Calculated work function and mean nearest-neighbour distance, films that contain gold

This entry records the work function and mean nearest-neighbour distance of 14 films that contain gold. The values came from PBEsol calculations run in Quantum ESPRESSO.

```
crystal	crystal structure	film	work function (eV)	mean nearest-neighbour distance (Å)
K2Ag2Au(100)	–	7 Å, Ag at the surface	2.956	2.94
InAu3(100)	Pmmn	7.1 Å	4.878	2.91
La2AuPt(010)	Amm2	7.9 Å	3.024	2.90
In4Au(100)	C2/m	12.3 Å	4.154	2.89
CrAu3(111)	Cu3Au type	9.3 Å	5.052	2.82
K2Cu2Au(100)	–	7 Å, Cu at the surface	2.694	2.81
Au4Pd(001)	C2/m	12.0 Å	5.171	2.78
TiAu2(110)	I4/mmm	12.1 Å	4.751	2.75
AuSn4(001)	Ccce	6.5 Å	4.064	2.70
CuAu2(0001)	P-3m1	13.2 Å	4.983	2.65
CoAu3Pd(100)	–	8 Å, Co at the surface	4.746	2.64
In2CuAu(10-10)	P-3m1	7.3 Å	3.993	2.61
GaAu(100)	Pnma	6.1 Å	4.448	2.59
In2Ni3Au(100)	I4mm	5.8 Å	4.606	2.48
```

At the top of the range for work function stood Au4Pd(001) with 5.171 eV, and at the bottom stood K2Cu2Au(100) with 2.694 eV. No clear tendency linked the mean nearest-neighbour distance to the work function among these crystals.